Using GPAW 26.7.0 with HSE06@PBE, we calculated the minimum direct gaps of 18 crystals of three elements, and the results are collected in the table. Relaxation of the structures had been done with r2SCAN ahead of these runs. Values of mean atomic mass follow from the formula alone.

| crystal | structure | mean atomic mass (u) | minimum direct gap (eV) |
|---|---|---|---|
| GaIn3H12 | R-3m | 27 | 2.742 |
| SrZrO3 | P4/mbm | 45 | 5.380 |
| AlGa2P3 | C2 | 43 | 2.310 |
| LaYO3 | R32 | 55 | 5.953 |
| KAuS | Cmcm | 89 | 3.165 |
| La3NbO7 | Cmcm | 57 | 4.868 |
| LiBiI4 | Imma | 121 | 2.651 |
| LaClO | P4/nmm | 63 | 6.335 |
| B2PN | R3m | 17 | 2.387 |
| SrHBr | P4/nmm | 56 | 4.905 |
| Sr4Cl5F3 | P-43m | 49 | 6.495 |
| Ga2HgS4 | Ama2 | 67 | 1.614 |
| MgZn3O4 | Cc | 36 | 3.149 |
| InAlN2 | I-42d | 42 | 2.490 |
| Ga3AlN4 | P3m1 | 37 | 3.630 |
| YAsO4 | I4_1/a | 38 | 6.035 |
| Hf2N2O | I4/mmm | 80 | 3.482 |
| LiNO3 | R3m | 14 | 4.608 |

Comparing minimum direct gap with mean atomic mass across the entries reveals no clear pattern. Averaged over the 3 crystals that contain lanthanum, the minimum direct gap is 5.719 eV. For the rest, it is 3.670 eV.